This table contains calculated values of change in volume per atom and density of states near the Fermi level for 14 point defects in crystals that contain tellurium. The calculations used rVV10 and were carried out in the unnamed plane-wave code.

```
crystal,crystal structure,defect,change in volume (%),DOS within 0.4 eV of the Fermi level (states/eV per atom)
W2Mo2Te7Se,Pm,"Sb-doped, cell of 24 atoms",-1.3,0.364
HgSnTeSe,Pm,"25% As, −1.6% biaxial strain in the (100) plane",-1.2,0.386
Ti2Te2C,I4/mmm,"As-doped, cell of 25 atoms",-1.1,0.672
Hf3Te2,I4/mmm,6.67% Ti,-0.7,0.690
WMoTe4,P2_1/m,"Ta-doped, cell of 24 atoms",-0.5,0.358
NbWTeSe3,P3m1,25% Bi,-0.5,0.398
VMoTe3S,P3m1,"I-doped, cell of 24 atoms",0.0,0.365
ScGeSbTe4,R3m,"Sn-doped, cell of 28 atoms",0.0,0.134
Hf4TaTe4S6,P-3m1,"I-doped, cell of 60 atoms",0.1,0.388
Mo4Te5Se3,Pm,"Ta-doped, cell of 24 atoms",0.3,0.405
Zr3PtTe4S4,Pm,"Cl-doped, cell of 24 atoms",0.4,0.273
Hf2TeSeS2,P3m1,"Y-doped, cell of 24 atoms",0.9,0.227
ZrPtTeS3,P3m1,"Sb-doped, cell of 24 atoms",2.5,0.333
Ti4Te3Se3S2,P3m1,25% Sb,4.8,0.696
```

The largest change in volume per atom in the table belongs to Ti4Te3Se3S2 with 25% Sb (4.8 %), the smallest to Sb-doped W2Mo2Te7Se (-1.3 %). In this set of crystals, density of states near the Fermi level shows no clear dependence on change in volume per atom.